The transverse speed of sound, bulk modulus, Poisson's ratio and volume per atom of 18 crystals of space group P2/m are tabulated below. I obtained them from calculations with PET-OMat-S, carried out in UPET 0.3.1.

| crystal | transverse speed of sound (km/s) | bulk modulus (GPa) | Poisson's ratio | volume per atom (Å³) |
|---|---|---|---|---|
| NbV3O8 | 4.45 | 188 | 0.29 | 11.043 |
| HfTa2N3 | 2.35 | 283 | 0.37 | 11.068 |
| Ta8NbWC10 | 3.55 | 323 | 0.27 | 11.167 |
| Zr6HfRuN8 | 3.94 | 240 | 0.27 | 11.780 |
| ZnCo3F8 | 2.81 | 97 | 0.34 | 12.134 |
| Fe2CoPd | 2.53 | 162 | 0.34 | 12.610 |
| Hf3NbO8 | 3.28 | 207 | 0.31 | 12.623 |
| Fe2NiPt | 2.63 | 165 | 0.28 | 12.713 |
| Y4Sc3GaN8 | 4.34 | 164 | 0.24 | 12.957 |
| CoNiPd2 | 2.68 | 165 | 0.30 | 13.311 |
| CrMoSe2C2 | 3.35 | 133 | 0.28 | 14.766 |
| Zn2PbN2 | 2.31 | 58 | 0.21 | 15.458 |
| Au3Pd2Pt2Rh | 1.63 | 176 | 0.38 | 16.128 |
| Co3AuSn4 | 2.01 | 104 | 0.34 | 18.613 |
| V4GeSn3 | 2.18 | 83 | 0.33 | 19.869 |
| FeRuTe2Se2 | 2.80 | 113 | 0.27 | 20.071 |
| TiPdTe2S2 | 1.87 | 33 | 0.25 | 23.119 |
| CdGeSn4Se3S3 | 2.05 | 52 | 0.31 | 25.007 |

I see a tendency for the volume per atom to run against the bulk modulus: where the bulk modulus is higher, the volume per atom is mostly smaller. Not every crystal fits. Compared with ZnCo3F8, Au3Pd2Pt2Rh has a higher bulk modulus (176 GPa versus 97 GPa) but a larger volume per atom (16.128 Å³ versus 12.134 Å³). FeRuTe2Se2 and Zn2PbN2 are a second exception: FeRuTe2Se2 has the higher bulk modulus (113 GPa against 58 GPa), yet its volume per atom of 20.071 Å³ is larger than the 15.458 Å³ of Zn2PbN2. I split the table into the 3 crystals that contain tin and the remainder. The mean volume per atom is 21.163 Å³ in the first group and 14.063 Å³ in the second.